The table below lists the maximum gap near the Fermi level and substitution energy of 11 lead-doped crystals. All values were calculated with PBEsol in GPAW 26.7.0.

| crystal | crystal structure | defect | max. gap near the Fermi level (eV) | substitution energy (eV) |
|---|---|---|---|---|
| Na3CaYSe4 | P-43m | Pb-doped, cell of 36 atoms | 2.40 | 4.20 |
| Al5B2As5P2 | R3m | Pb-doped, cell of 42 atoms | 0.25 | 2.39 |
| GaAlAs2 | P3m1 | Pb-doped, cell of 36 atoms | 0.34 | 1.50 |
| LiH | R-3m | Pb-doped, −2.4% biaxial strain in the (111) plane, cell of 32 atoms | 0.24 | 4.71 |
| CaSe | rock salt | Pb-doped, cell of 32 atoms | 2.06 | 3.19 |
| NaCuSe | P4/nmm | Pb-doped, cell of 24 atoms | 0.31 | 1.73 |
| BaSnO3 | cubic perovskite | Pb-doped, cell of 35 atoms | 0.84 | 4.30 |
| MgZnAl4S8 | F-43m | Pb-doped, cell of 28 atoms | 0.60 | 3.05 |
| Au3AsS3 | R3c | Pb-doped, cell of 28 atoms | 0.95 | -0.13 |
| LiHS | Ama2 | Pb-doped, cell of 48 atoms | 2.03 | 3.42 |
| TlPF6 | R-3m | Pb-doped, cell of 32 atoms | 4.80 | 2.28 |

Of all the crystals in the table, Pb-doped LiH had the highest substitution energy (4.71 eV), and Pb-doped Au3AsS3 had the lowest substitution energy (-0.13 eV). Sorting the crystals by maximum gap near the Fermi level did not bring them into any recognisable order of substitution energy. The mean substitution energy was 1.25 eV for the 3 crystals that contain arsenic and 3.36 eV for the remaining ones. Each defect was neutral, and its energy was calculated for atoms exchanged with the pure elements.